**Calculated formation energy and mean nearest-neighbour distance of crystals that contain germanium**

Using VASP 6.6.1 with PBEsol, the formation energy and mean nearest-neighbour distance were computed for 12 crystals that contain germanium. The table below summarises the results.

```
crystal,formation energy (eV/atom),mean nearest-neighbour distance (Å)
Si3GeO8 (P-4),-2.579,1.64
ZrSiGeSnO8 (P-1),-2.386,1.86
Ti2SiGeN4O2 (P1),-1.523,1.75
Ag2GeO3 (Pmmn),-0.829,1.91
LuYMgGe2 (Cmmm),-0.807,2.72
HfTi5Ge4 (P4/m),-0.720,2.59
Mg3SiGe2N6 (P31m),-0.652,1.82
Ge5Te3S2 (I4/mmm),-0.098,2.72
GeSn3 (C2/m),0.047,2.80
Si12Ge3Sn (R3m),0.048,2.38
MgZnAgGe (F-43m),0.058,2.82
NbGe2Pb2C (P3m1),0.709,2.48
```

The formation energy ranged from −2.579 eV/atom for Si3GeO8 to 0.709 eV/atom for NbGe2Pb2C. A higher formation energy was usually found in the crystals whose mean nearest-neighbour distance was larger. Compared with Si12Ge3Sn, LuYMgGe2 had a larger mean nearest-neighbour distance, 2.72 Å against 2.38 Å, and yet a lower formation energy, −0.807 eV/atom against 0.048 eV/atom, contrary to the tendency. The 4 crystals that contain oxygen had a mean formation energy of −1.829 eV/atom, compared with −0.177 eV/atom for the others.